Calculated change in volume per atom and distance to the site's neighbours: point defects in crystals that contain platinum

Calculations with r2SCAN in VASP gave change in volume per atom and distance to the site's neighbours for 8 point defects in crystals that contain platinum. The table collects the results.

```
crystal      crystal structure                      defect  change in volume (%)  mean distance to neighbours (Å)
PtBiTe                   P2_13                     12.5% W                 -0.83                            2.537
PtAs2                     Pa-3  Pb-doped, cell of 24 atoms                  2.60                            2.644
Cs2PtI6                  Fm-3m                    16.7% Te                 -1.84                            2.646
Pd2Pt2Si3Ge                 Pm                    8.33% Ga                  0.24                            2.669
Al2CoPt                 P4/mmm                      25% Pd                 -0.25                            2.774
Hg2Pt                   P4/mmm  Ni-doped, cell of 24 atoms                 -1.42                            2.779
AlPt2                     Pnma                    12.5% Pd                 -0.24                            2.796
LaPt5                   P6/mmm                    16.7% Ba                  0.57                            3.409
```

The change in volume per atom does not follow the distance to the site's neighbours in any clear way here. At 2.60 %, Pb-doped PtAs2 has the largest change in volume per atom in the table. At the other end stands Cs2PtI6 with 16.7% Te, with -1.84 %. The crystals Pb-doped PtAs2 and Cs2PtI6 with 16.7% Te have nearly the same distance to the site's neighbours, 2.644 Å and 2.646 Å. Their change in volume per atom differs clearly, with 2.60 % for Pb-doped PtAs2 and -1.84 % for Cs2PtI6 with 16.7% Te.